## A table of point defects in crystals that contain sulfur and their distance to the site's neighbours and maximum gap near the Fermi level

The table lists 9 point defects in crystals that contain sulfur. For each one it gives the distance to the site's neighbours and maximum gap near the Fermi level. All values were calculated with SCAN in VASP 6.6.1.

| crystal | crystal structure | defect | mean distance to neighbours (Å) | max. gap near the Fermi level (eV) |
|---|---|---|---|---|
| CsCSN | Pnma | 25% B | 1.32 | 3.6 |
| PdPtS2 | Pmmm | 16.7% P | 2.28 | 0.4 |
| MoSeS | – | 25% Bi, sheet | 2.72 | 0.3 |
| Hf2SnSe3S3 | – | Te-doped, sheet, cell of 27 atoms | 2.89 | 0.5 |
| Pb5Se4S | Immm | 12.5% P | 2.92 | 0.4 |
| Pb2SeS | R-3m | Bi-doped, +1.5% biaxial strain in the (0001) plane, cell of 28 atoms | 2.93 | 0.5 |
| ZrSn3S8 | R-3m | 3.12% Sb | 3.04 | 0.4 |
| Pb2TeS | R-3m | Se-doped, −1.5% biaxial strain in the (0001) plane, cell of 28 atoms | 3.07 | 0.6 |
| SnPb3S4 | P4/mmm | 25% I | 3.18 | 0.5 |

At the top for distance to the site's neighbours stands SnPb3S4 with 25% I, with 3.18 Å. At the bottom stands CsCSN with 25% B, with 1.32 Å. The distance to the site's neighbours and the maximum gap near the Fermi level show no clear link in this table. Group the crystals by whether they contain lead. The 4 that do have a mean distance to the site's neighbours of 3.02 Å. The others have 2.45 Å.